**The Fermi velocity and density of states near the Fermi level of crystals that contain sulfur**

Calculated values of the Fermi velocity and density of states near the Fermi level are given below for 8 crystals that contain sulfur. They were obtained with LDA, using Elk 10.4.9. Relaxation of the crystal structures had been carried out with PBEsol before the present calculations were made. The mean atomic mass is included for comparison. It is obtained from the formula rather than from the calculations.

| crystal | structure | mean atomic mass (u) | mean Fermi velocity (×10⁵ m/s) | DOS within 0.2 eV of the Fermi level (states/eV per atom) |
|---|---|---|---|---|
| CeS | rock salt | 86.1 | 1.085 | 2.74 |
| MnS | rock salt | 43.5 | 5.456 | 0.70 |
| LaS | rock salt | 85.5 | 6.962 | 0.57 |
| ScS | rock salt | 38.5 | 7.459 | 0.51 |
| YS | rock salt | 60.5 | 9.014 | 0.44 |
| BeSnS2 | P-4m2 | 48.0 | 3.633 | 0.26 |
| InBiS2 | P-6m2 | 97.0 | 3.969 | 0.23 |
| InAgS2 | R-3m | 71.7 | 3.610 | 0.22 |

For these crystals, knowledge of the mean atomic mass gives no clear indication of the density of states near the Fermi level. When one element is exchanged for its heavier homologue down the group, as in ScS 0.51 states/eV per atom, YS 0.44 states/eV per atom, LaS 0.57 states/eV per atom, the density of states near the Fermi level does not change in a single direction.